Table of mean nearest-neighbour distance, formation energy and minimum direct gap for crystals of three elements

We calculated mean nearest-neighbour distance, formation energy and minimum direct gap for 13 crystals of three elements. The method was PBEsol. The program was VASP. The results are listed below. The mean atomic mass is not a result of the calculations. It follows from the formula.

\begin{tabular}{lrrrrr}
\hline
crystal & structure & mean atomic mass (u) & mean nearest-neighbour distance (Å) & formation energy (eV/atom) & minimum direct gap (eV) \\
\hline
Pb2SeS & P4/nmm & 131 & 2.96 & -0.536 & 0.158 \\
Zn4CdO5 & Cm & 45 & 1.99 & -1.378 & 0.256 \\
InCo3O6 & R3 & 39 & 1.89 & -1.197 & 0.486 \\
Sr2ZnAs2 & I4/mmm & 78 & 2.59 & -0.818 & 0.612 \\
Al3B2P5 & R3m & 26 & 2.13 & -0.240 & 1.285 \\
MgZn2O3 & C2 & 34 & 1.97 & -1.889 & 1.397 \\
Y2MgS4 & spinel & 47 & 2.55 & -1.924 & 1.685 \\
Ag2MoO4 & spinel & 54 & 1.97 & -1.180 & 1.810 \\
HfCdO3 & R3c & 68 & 2.08 & -2.613 & 2.420 \\
CsLaO2 & P6\_3/mmc & 76 & 2.61 & -2.674 & 2.880 \\
HfSi5N8 & Pm & 31 & 1.75 & -1.208 & 3.003 \\
ZrCdO3 & R-3 & 50 & 2.09 & -2.528 & 3.304 \\
Mg5CdO6 & Cmmm & 27 & 2.10 & -2.456 & 3.325 \\
\hline
\end{tabular}

Where the formation energy is higher, the minimum direct gap is usually smaller. Al3B2P5 and Zn4CdO5 are one exception to this. The formation energy of Al3B2P5 is higher (-0.240 eV/atom against -1.378 eV/atom). Its minimum direct gap is larger (1.285 eV against 0.256 eV). The tendency also fails for HfSi5N8 and Y2MgS4. HfSi5N8 has the higher formation energy of the two, with -1.208 eV/atom compared to -1.924 eV/atom. Its minimum direct gap of 3.003 eV is nevertheless larger than the 1.685 eV of Y2MgS4.